The following table gives calculated values of the distance to the site's neighbours and change in volume per atom for 8 point defects in crystals that contain tin. All calculations were carried out with PBEsol in Quantum ESPRESSO.

| crystal | crystal structure | defect | mean distance to neighbours (Å) | change in volume (%) |
|---|---|---|---|---|
| SiSn | Pmma | 25% Sb | 2.7763 | 8.1 |
| SiGe2Sn3 | Imm2 | 25% As | 2.6243 | 1.0 |
| Li8SnO6 | R-3 | 12.5% Pb | 2.3300 | 22.5 |
| SnC | I-4m2 | Bi-doped, −1.5% biaxial strain in the (001) plane, cell of 32 atoms | 2.3075 | 1.1 |
| Si3Sn | P-4m2 | 10% Bi | 2.6694 | 0.3 |
| Si4Ge3Sn3 | R3m | 25% P | 2.4912 | 0.0 |
| Cu4SnN4 | P-43m | 25% C | 2.0328 | 0.3 |
| Si7Sn | P-4m2 | P-doped, cell of 32 atoms | 2.3407 | -0.8 |

No clear relation between the change in volume per atom and the distance to the site's neighbours appeared in this table. The distance to the site's neighbours ranged from 2.0328 Å for Cu4SnN4 with 25% C to 2.7763 Å for SiSn with 25% Sb.